The table lists the band gap and effective hole mass of 13 crystals of four elements. All values were calculated with r2SCAN+D3(BJ) in VASP.

| crystal | structure | band gap (eV) | hole mass (mₑ) |
|---|---|---|---|
| TiSnSe2S2 | P3m1 | 0.366 | 0.21 |
| Cu2WP2Cl2 | Fmm2 | 0.366 | 0.80 |
| Mo4Te6SeS | Pm | 0.456 | 1.35 |
| Bi4Te4SeS | P2/m | 0.565 | 0.20 |
| In4Te2SeS | Cm | 0.568 | 0.21 |
| GaIn5Te3Se3 | Cm | 0.764 | 0.21 |
| Cd5HgSe3S3 | P3m1 | 0.770 | 0.27 |
| In4TeSe2S | Cm | 0.843 | 0.27 |
| Ga2InTeSe2 | Cm | 0.891 | 0.26 |
| PtSn3Se2S6 | Cm | 0.903 | 0.60 |
| PtSnSe2S2 | P2/m | 0.921 | 0.53 |
| InBAsN | Amm2 | 1.284 | 0.25 |
| Na2CaH2Cl2 | P4/mmm | 3.143 | 1.15 |

Averaged over the 10 crystals that contain selenium, the band gap is 0.705 eV. Averaged over the others, it is 1.598 eV. Here the band gap does not follow the effective hole mass in any clear pattern.